For this report I calculated the distance to the site's neighbours and change in volume per atom of 14 point defects in crystals that contain titanium, using PBE in Quantum ESPRESSO 7.5, and the results are gathered in the table below.

```
crystal    crystal structure                                            defect  mean distance to neighbours (Å)  change in volume (%)
Ti3Sb                  Pm-3n                        Pb-doped, cell of 32 atoms                           2.9735                 0.617
TiAl                  P4/mmm                                             25% B                           2.7568                -8.614
Ti4Si7Ge                  C2                                          4.76% Ga                           2.7250                 0.804
HfTi4CN4                 R3m                                            25% Se                           2.6723                14.512
TiCo               CsCl type                        Zn-doped, cell of 32 atoms                           2.6175                -0.808
BaSrTi2O6               I4mm                                          16.7% As                           2.6142                32.312
TiO                    P-62m                        Bi-doped, cell of 36 atoms                           2.3834                 4.918
Hf4TiN5                 R-3m                                             20% C                           2.2205                 1.453
Hf2Ti3C5                R-3m                                           16.7% W                           2.2005                 0.006
TiSiC2                  P3m1                        Sc-doped, cell of 36 atoms                           2.1824                 1.086
HfTi3N4                 R-3m                         W-doped, cell of 32 atoms                           2.1811                 0.273
TiO2                I4_1/amd  12.5% N, +2.4% biaxial strain in the (001) plane                           2.0206                 0.733
HfTi3O8                P-4m2                                          8.33% Nb                           1.9930                 0.864
PbTiO3                  P4mm  16.7% N, +0.5% biaxial strain in the (001) plane                           1.8617                -2.367
```

In this table there is no clear relationship between the change in volume per atom and the distance to the site's neighbours. Averaged over the 5 crystals that contain oxygen, the distance to the site's neighbours is 2.1746 Å, compared with 2.5033 Å for the rest.